Maximum atomic spin moment and gap between filled and empty levels for point defects in crystals that contain fluorine

This table collects 14 point defects in crystals that contain fluorine together with their maximum atomic spin moment and gap between filled and empty levels. The values come from calculations with PBEsol, run in GPAW 26.7.0.

| crystal | crystal structure | defect | max. spin moment of an atom (μB) | gap between filled and empty levels (eV) |
|---|---|---|---|---|
| Tl2SiF6 | Fm-3m | F vacancy, cell of 35 atoms | 0.118 | 0.2 |
| Rb2NiF6 | Fm-3m | 4.17% O | 0.468 | 0.0 |
| Mg3CdF8 | Pmmm | Mg vacancy (site 3 of 3), cell of 35 atoms | 0.194 | 0.0 |
| NaF | rock salt | F interstitial, cell of 33 atoms | 0.359 | 1.4 |
| BeF2 | P6_222 | Au-doped, cell of 27 atoms | 0.604 | 0.8 |
| Rb2MnF4 | I4/mmm | Au-doped, cell of 28 atoms | 4.382 | 0.0 |
| ZrVF6 | Fm-3m | Ti-doped, cell of 32 atoms | 2.443 | 0.0 |
| PdF4 | I4_1md | Co-doped, cell of 30 atoms | 0.668 | 0.0 |
| NaPF6 | R-3 | Na vacancy, cell of 31 atoms | 0.068 | 0.0 |
| SrClF | P4/nmm | 12.5% O | 0.428 | 0.2 |
| CdSnF6 | R-3 | Sn vacancy, +1.2% biaxial strain in the (0001) plane, cell of 31 atoms | 0.738 | 1.0 |
| BaCuF4 | Cmc2_1 | F vacancy (site 3 of 4), cell of 23 atoms | 0.593 | 0.1 |
| NaAgF2 | Pm | 8.33% O | 0.372 | 0.3 |
| MgF2 | Pa-3 | 12.5% Cu | 0.757 | 0.0 |

The largest maximum atomic spin moment belongs to Au-doped Rb2MnF4 (4.382 μB), and the smallest to the Na vacancy in NaPF6 (0.068 μB). If you compare the maximum atomic spin moment with the gap between filled and empty levels, no clear pattern shows up in this table. Au-doped BeF2 and the F vacancy in BaCuF4 have nearly the same maximum atomic spin moment (0.604 μB and 0.593 μB), but clearly different values of the gap between filled and empty levels: 0.8 eV and 0.1 eV.